The density, density of states near the Fermi level and volume per atom in the following table are calculated values. They were obtained with rev-vdW-DF2 in VASP for 8 crystals of space group P-6m2.

```
crystal,density (g/cm³),DOS within 0.2 eV of the Fermi level (states/eV per atom),volume per atom (Å³)
TaMoSe2S2,6.939,0.5,19.902
TaSbS4,5.685,0.6,20.980
MoAsBr,6.979,1.0,19.888
Al2PI,3.253,0.4,27.031
AlRu5,10.839,0.8,13.592
In2SbBr,5.245,0.3,34.137
TiWSe2S2,6.374,0.4,19.703
VCoN2Cl2,3.811,1.0,15.164
```

The density of states near the Fermi level and the volume per atom tend to move in opposite directions in this table, although not every pair of crystals follows the pattern. Not every pair fits. Take TaSbS4 (density of states near the Fermi level 0.6 states/eV per atom, volume per atom 20.980 Å³) and TiWSe2S2 (density of states near the Fermi level 0.4 states/eV per atom, volume per atom 19.703 Å³): TaSbS4 has the higher density of states near the Fermi level, yet its volume per atom is larger.